For 16 crystals of two elements, the volume per atom, Poisson's ratio and elastic constant C13 were calculated with PBEsol, using VASP, and are given below. No calculation was needed for the mean atomic mass, which followed from the formula.

```
crystal  structure  volume per atom (Å³)  Poisson's ratio  mean atomic mass (u)  C13 (GPa)
HgTe      wurtzite                  34.6           0.3514                   164         27
PtTe      P4_2/mmc                  26.1           0.4234                   161         99
CuPt          R-3m                  13.4           0.3276                   129        144
NiPt        P4/mmm                  12.8           0.3174                   127        199
SnTe           R3m                  31.1           0.2311                   123         36
AgBr      wurtzite                  28.9           0.4483                    94         33
ZrSe       WC type                  19.5           0.2470                    85        102
YZn      CsCl type                  21.8           0.2769                    77         37
GeSe2        I-42d                  26.8           0.2450                    77         21
HfO2      P4_2/nmc                  10.8           0.3330                    70         71
WS3         P4/ncc                  24.1           0.2206                    70         12
SrCu5       P6/mmm                  15.4           0.3292                    68         76
FeCu        P4/mmm                  11.3           0.3376                    60        159
Mg3Cd     P6_3/mmc                  21.1           0.2609                    46         28
FeSi2       P4/mmm                  12.2           0.2278                    37        105
Li3Ag       I4/mmm                  16.1           0.3238                    32         27
```

In most cases, a higher elastic constant C13 went with a smaller volume per atom. One counterexample was PtTe, whose elastic constant C13 of 99 GPa was higher than that of Li3Ag, at 27 GPa. Its volume per atom, 26.1 Å³, was nevertheless larger than the 16.1 Å³ found for Li3Ag. A mean elastic constant C13 of 147 GPa was found for the 3 crystals that contain platinum, compared with 56 GPa for the remaining ones.